Electron affinity, minimum direct gap and ionisation energy for films that contain tellurium, as calculated

The table below lists the electron affinity, minimum direct gap and ionisation energy of 7 films that contain tellurium, all calculated with r2SCAN+D4 in VASP 6.6.1. The crystal structures used here had been relaxed beforehand with PBEsol.

```
crystal,crystal structure,film,electron affinity (eV),minimum direct gap (eV),ionisation energy (eV)
BiSb3Te4Se2(010),Cm,6.3 Å,4.6,0.30,4.83
Ag2Te(010),P2_1/c,8.8 Å,4.7,0.39,4.88
HgTe(10-10),wurtzite,16.0 Å,4.6,0.43,5.00
LiTeH(110),Pmc2_1,11.2 Å,2.6,2.62,5.17
CdTe(110),zinc blende,13.9 Å,3.8,1.73,5.49
MgZnTe2(11-20),R3m,8.8 Å,3.1,2.67,5.80
TeO2(101),P4_32_12,8.1 Å,3.6,2.66,6.28
```

- The minimum direct gap is largest for MgZnTe2(11-20), at 2.67 eV, and smallest for BiSb3Te4Se2(010), at 0.30 eV.
- Crystals with a larger minimum direct gap mostly have a higher ionisation energy as well.
- One exception: LiTeH(110) has a larger minimum direct gap than CdTe(110) (2.62 eV against 1.73 eV), while its ionisation energy is lower (5.17 eV against 5.49 eV).
- Take LiTeH(110) and TeO2(101): their minimum direct gaps (2.62 eV and 2.66 eV) are close, while their ionisation energies (5.17 eV and 6.28 eV) are clearly apart.